Table of distance to the site's neighbours, change in volume per atom and maximum atomic spin moment for point defects in crystals that contain nickel

For 8 point defects in crystals that contain nickel, the distance to the site's neighbours, change in volume per atom and maximum atomic spin moment were calculated with PBEsol using the unnamed code, and the results are given below.

```
crystal     crystal structure                      defect  mean distance to neighbours (Å)  change in volume (%)  max. spin moment of an atom (μB)
MnNi                CsCl type  Pt-doped, cell of 32 atoms                           2.5619                  1.54                             3.362
Mg3Ni20B6               Fm-3m  Co-doped, cell of 29 atoms                           2.0668                  0.04                             1.056
FeCo3Ni3Pt              P-4m2  Cu-doped, cell of 32 atoms                           2.5556                  0.24                             2.677
FeNi                   P4/mmm  Co-doped, cell of 32 atoms                           2.4664                 -0.05                             2.594
Ni                        fcc   W-doped, cell of 27 atoms                           2.4709                  1.56                             0.615
Fe7Co4Ni3              P4/mmm                    7.14% Cu                           2.5890                 -0.08                             2.744
Ni3TeO6                    R3   S-doped, cell of 40 atoms                           1.7375                 -2.53                             1.555
SrNi4O8                  R-3m  Pd-doped, cell of 26 atoms                           1.9734                  1.78                             0.779
```

In general, a larger maximum atomic spin moment goes with a larger distance to the site's neighbours in this table, although the relation does not hold for every pair. Against this tendency, the distance to the site's neighbours of S-doped Ni3TeO6 (1.7375 Å) is smaller than that of W-doped Ni (2.4709 Å), even though the maximum atomic spin moment of S-doped Ni3TeO6 (1.555 μB) is larger than that of W-doped Ni (0.615 μB). Averaged over the 3 crystals that contain iron, the maximum atomic spin moment is 2.672 μB. For the other crystals the average is 1.473 μB.